# Computed ionisation energy and minimum direct gap of single layers

The table contains 9 single layers together with their ionisation energy and minimum direct gap, which were calculated with HSE06 in VASP. All crystals had first been relaxed with PBE, and these structures were then used for the calculations.

| crystal | ionisation energy (eV) | minimum direct gap (eV) |
|---|---|---|
| BaSn2PbF8 | 6.782 | 5.5 |
| TiO2 | 9.368 | 4.5 |
| PtO2 | 8.383 | 3.9 |
| Sb2SeS2 | 6.028 | 2.7 |
| ZrS2 | 7.037 | 2.6 |
| Y2Te2S | 6.157 | 2.1 |
| ZrSe2 | 6.136 | 1.9 |
| Zr2SeS3 | 6.593 | 1.6 |
| BiSb3Te6 | 5.437 | 1.3 |

- At the top end, the minimum direct gap of BaSn2PbF8 was 5.5 eV. At the bottom end was BiSb3Te6, with a minimum direct gap of 1.3 eV.
- When the crystals were compared, those with a larger minimum direct gap mostly also had a higher ionisation energy.
- Sb2SeS2 and Zr2SeS3 went against this. With 2.7 eV, Sb2SeS2 had a larger minimum direct gap than Zr2SeS3, which had 1.6 eV. Even so, the ionisation energy of Sb2SeS2, 6.028 eV, was lower than that of Zr2SeS3, 6.593 eV.
- A second departure from the tendency appeared for BaSn2PbF8 against PtO2. The larger minimum direct gap belonged to BaSn2PbF8 (5.5 eV, compared with 3.9 eV for PtO2), but the ionisation energy we calculated for BaSn2PbF8 (6.782 eV) is lower than that for PtO2 (8.383 eV).
- For the 3 crystals that contain zirconium, the mean minimum direct gap came to 2.0 eV, compared with 3.3 eV for all the others.